**Calculated electron affinity, ionisation energy and band gap for films with (11-20) faces**

I ran WC calculations in GPAW 26.7.0 on 16 films with (11-20) faces, and the table below collects their electron affinity, ionisation energy and band gap. The geometries come from an earlier relaxation with PBE.

```
crystal           crystal structure    film  electron affinity (eV)  ionisation energy (eV)  band gap (eV)
CsRbH2(11-20)                  R-3m   4.4 Å                   0.777                    3.19            2.4
Li2HfF6(11-20)                P-31m  10.1 Å                   2.932                    7.41            4.5
LiTaO3(11-20)                   R3c  10.4 Å                   3.273                    6.67            3.4
ZnTe(11-20)                wurtzite   6.5 Å                   3.512                    5.53            2.0
ZnS(11-20)                 wurtzite   5.8 Å                   3.605                    6.33            2.7
Zn2SeS(11-20)                   R3m   5.9 Å                   3.755                    5.91            2.2
InBBiAs(11-20)                  R3m   4.1 Å                   3.852                    4.68            0.8
Ga2SbAs(11-20)                  R3m   8.5 Å                   3.863                    4.67            0.8
GaAlN2(11-20)                   R3m   4.7 Å                   4.070                    5.39            1.3
In2CS(11-20)                    R3m   5.8 Å                   4.349                    4.70            0.4
GaP(11-20)                 wurtzite   5.8 Å                   4.521                    5.66            1.1
In2PN(11-20)                   P3m1   7.8 Å                   4.578                    5.25            0.7
Cd2HgSeS2(11-20)               P3m1   8.6 Å                   4.641                    5.80            1.2
AlGaPN(11-20)                   R3m   5.3 Å                   4.678                    5.30            0.6
PbSb2O6(11-20)                P-31m  10.8 Å                   4.845                    7.03            2.2
Ga2AsP(11-20)                   R3m   6.0 Å                   4.870                    5.24            0.4
```

Where the band gap is larger, the ionisation energy is usually higher too. CsRbH2(11-20) and GaP(11-20) do not fit the tendency. With 2.4 eV against 1.1 eV, CsRbH2(11-20) has the larger band gap, while its ionisation energy of 3.19 eV is lower than the 5.66 eV of GaP(11-20).